The table below lists the band gap and formation energy of 11 crystals that contain scandium, all calculated with PBEsol in the unnamed plane-wave code.

```
crystal               band gap (eV)  formation energy (eV/atom)
ScRhGe (P-62m)                  0.0                      -1.038
ScGeSbTe4 (I-4m2)               0.0                      -0.395
Sc2Ga2SbN5 (I-4m2)              0.3                      -0.642
Sc2Zn4FeGe2 (I4/mmm)            0.0                      -0.328
Sc3AlN4 (P-6m2)                 0.9                      -1.710
CuScO2 (R3m)                    0.0                      -2.089
YScO3 (Cm)                      3.8                      -3.509
Sc2Al2InN5 (R3m)                0.8                      -1.228
ScAlGa2O6 (P-6m2)               2.6                      -2.461
ScZn2Au (Heusler)               0.0                      -0.493
ScNbO4 (I-4m2)                  2.1                      -3.126
```

Where the band gap is larger, the formation energy is mostly lower. Sc2Ga2SbN5 and CuScO2 go against this tendency. Sc2Ga2SbN5 has the larger band gap (0.3 eV against 0.0 eV), yet its formation energy is higher than that of CuScO2: -0.642 eV/atom compared with -2.089 eV/atom. The 4 crystals that contain oxygen have a mean formation energy of -2.796 eV/atom, the others one of -0.833 eV/atom. Sc2Zn4FeGe2 tops the list for formation energy with -0.328 eV/atom, while YScO3 comes last with -3.509 eV/atom.